Results for crystals of space group I4/mmm: minimum direct gap and density

Below are 11 crystals of space group I4/mmm. Their minimum direct gap and density come from PBE+D3(BJ) calculations run in CP2K 2026.2.

```
crystal	minimum direct gap (eV)	density (g/cm³)
Ca4BiI5	1.82	4.04
Rb3Na2Br5	3.74	3.24
Bi2SO2	1.51	8.94
Ba8Bi4H2O	0.54	6.06
Ca4Bi2O	1.04	5.37
Ca4Sb2O	1.11	3.98
K3BrCl2	4.74	2.27
Ba8As4H2O	0.76	5.01
Ca4PI5	2.25	3.53
K2MgH4	4.00	1.65
Ca4SbI5	1.93	3.74
```

Of the crystals in the table, Bi2SO2 has the highest density, 8.94 g/cm³, and K2MgH4 the lowest, 1.65 g/cm³. Crystals with a larger minimum direct gap mostly have a lower density, though not in every case.

Bi2SO2 and Ba8As4H2O go the other way. Although the minimum direct gap of Bi2SO2 is larger (1.51 eV versus 0.76 eV), its density of 8.94 g/cm³ is higher than the 5.01 g/cm³ found for Ba8As4H2O. Averaged over the 5 crystals that contain oxygen, the density is 5.87 g/cm³. Over the rest it is 3.08 g/cm³.